Computed maximum zone-centre phonon frequency without LO shift and volume per atom of crystals of space group P6_3/mmc

We calculate the maximum zone-centre phonon frequency without LO shift and volume per atom of 12 crystals of space group P6_3/mmc with SevenNet-0, using SevenNet, and collect the results in the table below.

| crystal | max. phonon at Γ, no LO shift (cm⁻¹) | volume per atom (Å³) |
|---|---|---|
| Ca3BPO3 | 1227.24 | 16.74 |
| Nb3Al3C5 | 769.69 | 11.59 |
| AlInO3 | 713.56 | 11.26 |
| YInCd2O5 | 523.49 | 15.74 |
| AlInS3 | 388.32 | 21.24 |
| AlInSe3 | 324.10 | 25.00 |
| AlInTe3 | 287.67 | 32.42 |
| KLiSe2 | 270.16 | 28.03 |
| In3Co | 194.30 | 24.20 |
| Na3As | 188.71 | 25.64 |
| InCuAu | 140.25 | 17.33 |
| PbSe | 98.07 | 37.30 |

Crystals with a higher maximum zone-centre phonon frequency without LO shift mostly have a smaller volume per atom. A comparison of AlInTe3 and InCuAu runs against this tendency. AlInTe3 has the higher maximum zone-centre phonon frequency without LO shift of the two (287.67 cm⁻¹ against 140.25 cm⁻¹), while its volume per atom (32.42 Å³) is larger than that of InCuAu (17.33 Å³). Ca3BPO3 and AlInO3 also depart from the tendency. Ca3BPO3 has the higher maximum zone-centre phonon frequency without LO shift of the two, at 1227.24 cm⁻¹ against 713.56 cm⁻¹, yet its volume per atom of 16.74 Å³ is larger than the 11.26 Å³ of AlInO3. Grouping the 3 crystals that contain oxygen gives a mean maximum zone-centre phonon frequency without LO shift of 821.43 cm⁻¹. Outside this group the mean is 295.70 cm⁻¹. The largest value of the maximum zone-centre phonon frequency without LO shift belongs to Ca3BPO3 (1227.24 cm⁻¹) and the smallest to PbSe (98.07 cm⁻¹).